A comparison of films that contain sulfur by ionisation energy, minimum direct gap and electron affinity

For this report I calculated the ionisation energy, minimum direct gap and electron affinity of 7 films that contain sulfur with revPBE, using Quantum ESPRESSO, and the results are collected in the table. For the geometry of each crystal I used structures relaxed earlier with PBEsol.

| crystal | crystal structure | film | ionisation energy (eV) | minimum direct gap (eV) | electron affinity (eV) |
|---|---|---|---|---|---|
| MgCdSeS(11-20) | P3m1 | 8.3 Å | 6.2 | 2.470 | 3.69 |
| Mg2Zn2SeS3(11-20) | P3m1 | 9.8 Å | 5.8 | 2.678 | 3.16 |
| CdHgS2(11-20) | – | 8 Å, S at the surface | 5.8 | 1.443 | 4.36 |
| CdHgSeS(11-20) | – | 8 Å, Se at the surface | 5.6 | 1.399 | 4.21 |
| ZnCdTeS(110) | – | 9 Å, S at the surface | 5.4 | 1.183 | 4.22 |
| CdHgTeS(11-20) | – | 8 Å, Te at the surface | 5.3 | 1.498 | 3.80 |
| GeSnS2(010) | Cm | 3.9 Å | 4.8 | 1.595 | 3.49 |

Of all the crystals in the table, Mg2Zn2SeS3(11-20) has the largest minimum direct gap (2.678 eV) and ZnCdTeS(110) the smallest (1.183 eV). Crystals with a larger minimum direct gap mostly have a smaller electron affinity, though this is a tendency and not a strict rule. I noticed at least one case that does not fit. With 2.470 eV, the minimum direct gap of MgCdSeS(11-20) is larger than the 1.595 eV of GeSnS2(010), but the electron affinity of MgCdSeS(11-20) is larger, at 3.69 eV against 3.49 eV.